### Change in volume per atom and substitution energy for a set of point defects in crystals that contain gallium

For 13 point defects in crystals that contain gallium, the change in volume per atom and substitution energy were calculated with PBEsol using the unnamed code, and the results are collected in the table below.

```
crystal         crystal structure                                                                defect  change in volume (%)  substitution energy (eV)
GaAgO2                     Pna2_1                                            Al-doped, cell of 32 atoms                 −0.70                     −2.81
Ga2In6As7P                     Pm                                            Zn-doped, cell of 32 atoms                 −0.48                      0.69
GaIn                    CsCl type                                            Al-doped, cell of 32 atoms                 −0.14                      0.29
Ga2Se3                     I4_1md                                            Bi-doped, cell of 40 atoms                  1.52                      1.98
Ga5Ni                      I4/mcm                                            Cu-doped, cell of 24 atoms                  1.27                      0.99
AlGa10InAs2P10                 P1                                            Ge-doped, cell of 24 atoms                  1.00                      1.12
Th2GaH4                    I4/mcm                                            Si-doped, cell of 42 atoms                 −0.51                     −0.24
AlGa2SbP2                    Imm2  Fe-doped, −2.25% biaxial strain in the (001) plane, cell of 30 atoms                  0.18                      1.26
GaAl3N4                        Pm                                            Mg-doped, cell of 32 atoms                  1.38                      3.31
Al2GaN3                      P3m1                                            Mg-doped, cell of 48 atoms                  0.87                      3.21
GaCuTe2                     I-42d                                            Ge-doped, cell of 32 atoms                  0.84                      1.17
GaBiTeO6                     P312                                            Al-doped, cell of 54 atoms                 −0.51                     −2.93
GaCuHg2S4                     I-4                                            In-doped, cell of 32 atoms                  0.93                     −0.09
```

As a general tendency, rather than a rule, the crystals with a higher substitution energy are also those with a larger change in volume per atom. Compared with Cu-doped Ga5Ni, Fe-doped AlGa2SbP2 has the higher substitution energy (1.26 eV against 0.99 eV) and nevertheless the smaller change in volume per atom (0.18 % against 1.27 %), contrary to the tendency. Among the 4 crystals that contain aluminium, the substitution energy averages 2.23 eV, whereas the remaining crystals average −0.11 eV. Only neutral defects are treated, with energies defined relative to the pure elements as the source and sink of atoms.